Calculated formation energy and density of crystals of space group P6/mmm

The table lists the formation energy and density of 13 crystals of space group P6/mmm. All values were calculated with PET-OMat-S in UPET.

```
crystal	formation energy (eV/atom)	density (g/cm³)
HfMn6Ge6	-0.308	8.5
BaPd5	-0.338	9.3
YAl2Ru3	-0.389	7.3
ThPt5	-0.828	17.8
BaTl2	-0.366	8.4
LaYGe4	-0.584	6.2
CaHfCu10	-0.058	8.2
FeSn	0.000	8.0
TbYZn4	-0.403	6.9
Hf4Tl3	0.197	13.8
LaOs3Pb2	0.595	14.6
LaNi3Cu2	-0.258	8.3
LaAu2	-0.841	12.0
```

We find no clear link between density and formation energy in these crystals.